The table lists the calculated Poisson's ratio, transverse speed of sound, elastic constant C12 and minimum optical phonon frequency of 12 crystals of space group R3m. All values were obtained with PET-OMat-S in UPET 0.3.1.

| crystal | Poisson's ratio | transverse speed of sound (km/s) | C12 (GPa) | min. optical phonon at Γ (cm⁻¹) |
|---|---|---|---|---|
| TaSiC2 | 0.301 | 3.368 | 112 | 143.6 |
| Al3CoNi | 0.295 | 3.264 | 87 | 104.2 |
| CoNiPtSi3 | 0.444 | 1.476 | 153 | 90.8 |
| Nb3Co7W3 | 0.296 | 2.974 | 148 | 73.0 |
| Sc4AlIn2N7 | 0.251 | 4.521 | 117 | 67.5 |
| AlCu2Ir | 0.407 | 1.789 | 140 | 59.0 |
| Co2Cu2Ag | 0.339 | 2.359 | 121 | 54.3 |
| Al2Ga2SbAs3 | 0.243 | 2.816 | 32 | 46.8 |
| In7AsP6 | 0.275 | 2.526 | 37 | 28.5 |
| SnPb4TeSe4 | 0.276 | 1.643 | 22 | 20.9 |
| Hg5Te2S3 | 0.346 | 1.374 | 32 | 15.2 |
| CdHg6Te4Se3 | 0.328 | 1.392 | 25 | 13.9 |

Where the elastic constant C12 is higher, the minimum optical phonon frequency is mostly higher too. Counter to this tendency, the minimum optical phonon frequency of AlCu2Ir (59.0 cm⁻¹) is lower than that of Al3CoNi (104.2 cm⁻¹), even though the elastic constant C12 of AlCu2Ir is higher (140 GPa vs 87 GPa). Of the crystals listed, CoNiPtSi3 has the highest elastic constant C12 (153 GPa) and SnPb4TeSe4 the lowest elastic constant C12 (22 GPa).